Listed: 8 crystals of space group P2_1/m that contain tellurium, with their band gap, volume per atom, lattice parameter c and density from rev-vdW-DF2 calculations in Quantum ESPRESSO 7.5.

| crystal | band gap (eV) | volume per atom (Å³) | c (Å) | density (g/cm³) |
|---|---|---|---|---|
| MoTe2 | 0.00 | 25.716 | 13.845 | 7.6 |
| Sn2TeSe | 0.30 | 29.770 | 12.866 | 6.2 |
| Mo2Te3Se | 0.65 | 24.482 | 14.011 | 7.4 |
| BiSbTe3 | 0.16 | 33.880 | 10.552 | 7.0 |
| GeBiSbTe4 | 0.37 | 31.797 | 13.949 | 6.8 |
| Pb3TeO6 | 1.11 | 18.393 | 9.000 | 7.6 |
| Ge4Te2SeS | 0.38 | 24.618 | 11.682 | 5.5 |
| TiMoTeSe3 | 0.00 | 22.251 | 12.488 | 6.3 |

The lattice parameter c is largest for Mo2Te3Se (14.011 Å) and smallest for Pb3TeO6 (9.000 Å). The volume per atom does not follow the lattice parameter c in any clear way.